Computed lattice parameter c, mean nearest-neighbour distance and formation energy for a set of crystals of the NiAs type

For 18 crystals of the NiAs type, the lattice parameter c, mean nearest-neighbour distance and formation energy were calculated with SevenNet-0 in SevenNet, and the table gathers the results. Unlike the other columns, the mean atomic mass comes straight from the formula rather than from the calculations.

| crystal | mean atomic mass (u) | c (Å) | mean nearest-neighbour distance (Å) | formation energy (eV/atom) |
|---|---|---|---|---|
| TiS | 40.0 | 6.431 | 2.48 | −1.44 |
| VP | 41.0 | 6.217 | 2.39 | −0.83 |
| MnP | 43.0 | 5.101 | 2.37 | −0.50 |
| AlCo | 43.0 | 7.768 | 2.51 | −0.31 |
| NiS | 45.4 | 5.200 | 2.37 | −0.27 |
| MoN | 55.0 | 5.708 | 2.19 | −0.47 |
| VAs | 62.9 | 6.465 | 2.51 | −0.47 |
| NiAs | 66.8 | 5.031 | 2.45 | −0.30 |
| FeSe | 67.4 | 5.006 | 2.52 | −0.10 |
| NiSe | 68.8 | 5.212 | 2.50 | −0.24 |
| ZrAs | 83.1 | 6.861 | 2.76 | −1.14 |
| MoAs | 85.4 | 6.685 | 2.57 | −0.24 |
| CuSn | 91.1 | 5.066 | 2.63 | −0.03 |
| TaS | 106.5 | 6.751 | 2.52 | −0.73 |
| ZrTe | 109.4 | 7.937 | 2.94 | −0.83 |
| CoIr | 125.6 | 8.233 | 2.57 | 0.07 |
| PtTe | 161.3 | 5.664 | 2.84 | −0.26 |
| PtBi | 202.0 | 5.605 | 2.86 | −0.28 |

MoN has the smallest mean nearest-neighbour distance in the set, 2.19 Å, while that of ZrTe is the largest, at 2.94 Å. A higher mean atomic mass generally goes with a larger mean nearest-neighbour distance here, although individual crystals may not follow it. MoN and TiS do not fit the pattern. The mean atomic mass of MoN, 55.0 u, is higher than that of TiS, 40.0 u, but its mean nearest-neighbour distance is smaller: 2.19 Å versus 2.48 Å.